We computed longitudinal speed of sound, shear modulus and transverse speed of sound with PET-OMAD-S in UPET 0.3.1 for 11 crystals of space group Pmmm, and the table gives the results.

| crystal | longitudinal speed of sound (km/s) | shear modulus (GPa) | transverse speed of sound (km/s) |
|---|---|---|---|
| SrCaSbI | 3.55 | 18 | 2.0 |
| GaCdPd10As2 | 4.76 | 59 | 2.3 |
| HfPdWSi | 4.78 | 81 | 2.5 |
| LiYInP2 | 4.65 | 30 | 2.5 |
| Ti3TaSi2Ge2 | 5.26 | 45 | 2.5 |
| AlGaCu | 4.93 | 36 | 2.5 |
| Ti3NbSi2Ge2 | 5.67 | 44 | 2.7 |
| AgIrRu2 | 5.16 | 119 | 2.9 |
| ZrTi3Si4 | 6.14 | 41 | 2.9 |
| Ta3Al5 | 5.40 | 86 | 3.1 |
| ScHfB4 | 7.89 | 200 | 5.1 |

The transverse speed of sound runs from 2.0 km/s for SrCaSbI up to 5.1 km/s for ScHfB4. As a rule, crystals with a higher transverse speed of sound here also have a higher longitudinal speed of sound, though not every pair follows it. The tendency does not hold for AgIrRu2 and Ti3NbSi2Ge2. The transverse speed of sound is 2.9 km/s for AgIrRu2 and 2.7 km/s for Ti3NbSi2Ge2, while the longitudinal speed of sound is 5.16 km/s and 5.67 km/s respectively, so the longitudinal speed of sound of AgIrRu2 is lower.